### Band gap and electron affinity of films that contain oxygen: calculated values

Calculations with PBE in GPAW gave the band gap and electron affinity for 7 films that contain oxygen, which are tabulated below. Structural relaxation had been performed beforehand with r2SCAN.

| crystal | crystal structure | film | band gap (eV) | electron affinity (eV) |
|---|---|---|---|---|
| SiGeO4(001) | C2 | 19.0 Å | 3.17 | 4.9 |
| Au2O3(010) | Fdd2 | 12.8 Å | 0.28 | 5.8 |
| Ta2O5(010) | Cmmm | 6.6 Å | 1.73 | 3.9 |
| GeO2(101) | rutile | 12.1 Å | 1.69 | 5.4 |
| ScTaO4(100) | I-4m2 | 3.9 Å | 4.06 | 3.2 |
| TiO2(10-11) | P6_222 | 7.8 Å | 3.31 | 4.5 |
| PbSbAsO6(11-20) | P312 | 10.4 Å | 2.57 | 4.3 |

The data showed a general tendency for the band gap to be smaller where the electron affinity was larger. One deviation concerned SiGeO4(001) and Ta2O5(010). Although SiGeO4(001) had the larger electron affinity, with 4.9 eV against 3.9 eV, its band gap (3.17 eV) was larger than that of Ta2O5(010) (1.73 eV).